## Calculated density of states near the Fermi level and work function of films with (111) faces

The table below lists the density of states near the Fermi level and work function of 9 films with (111) faces. All values were calculated with PBEsol in SIESTA. The crystal structures were relaxed beforehand with PBE, a different method from the one used for the values here.

| crystal | crystal structure | film | DOS within 0.2 eV of the Fermi level (states/eV per atom) | work function (eV) |
|---|---|---|---|---|
| VPt3(111) | Cu3Au type | 6.8 Å | 1.349 | 5.4 |
| La3In(111) | Cu3Au type | 5.9 Å | 1.329 | 2.5 |
| Fe(111) | bcc | 4.9 Å | 1.072 | 3.6 |
| NbMo6(111) | – | 13 Å, Nb at the surface | 0.935 | 3.1 |
| InMo6(111) | – | 13 Å, In at the surface | 0.899 | 4.3 |
| Mo(111) | – | 13 Å, Mo at the surface | 0.837 | 3.6 |
| AuMo6(111) | – | 13 Å, Au at the surface | 0.699 | 4.4 |
| CoSi2(111) | fluorite | 18.6 Å | 0.493 | 5.1 |
| Lu2Ga3Tl3(111) | – | 10 Å, Tl at the surface | 0.468 | 3.9 |

Of all entries, VPt3(111) has the highest density of states near the Fermi level (1.349 states/eV per atom) and Lu2Ga3Tl3(111) has the lowest density of states near the Fermi level (0.468 states/eV per atom). Within this table, the work function and the density of states near the Fermi level look unrelated.